Mean nearest-neighbour distances across crystals that contain indium

This table holds calculated values of mean nearest-neighbour distances for 11 crystals that contain indium. The calculations used PBEsol and were run in Quantum ESPRESSO 7.5. The mean atomic mass is not a result of the calculations. It follows directly from the formula. A calculation of this kind does not establish that a crystal can be made. Several of the crystals listed exist only on paper.

| crystal | structure | mean atomic mass (u) | mean nearest-neighbour distance (Å) |
|---|---|---|---|
| In2PBr | Ima2 | 85.1 | 2.780 |
| La2InNi2 | P4/mbm | 102.0 | 2.778 |
| InAuSe2 | R3m | 117.4 | 2.758 |
| Ga3InO6 | Cm | 42.0 | 1.880 |
| AlGa2InP4 | I-42m | 50.6 | 2.380 |
| Ga5InN6 | R3 | 45.6 | 1.962 |
| InS | wurtzite | 73.4 | 2.627 |
| GaInS2 | Pmn2_1 | 62.2 | 2.383 |
| AlGa2InO6 | Cm | 37.7 | 1.874 |
| In6SbAs5 | P3m1 | 98.8 | 2.647 |
| Ti12In2SiSn | P-6m2 | 59.4 | 2.819 |

In most pairs of crystals, the one with the larger mean nearest-neighbour distance also has the higher mean atomic mass. An exception appears between Ti12In2SiSn (mean nearest-neighbour distance 2.819 Å, mean atomic mass 59.4 u) and In6SbAs5 (mean nearest-neighbour distance 2.647 Å, mean atomic mass 98.8 u). The mean nearest-neighbour distance is larger for Ti12In2SiSn, but its mean atomic mass is lower. The mean nearest-neighbour distance barely separates In2PBr (2.780 Å) from InAuSe2 (2.758 Å), while the mean atomic mass does: 85.1 u against 117.4 u.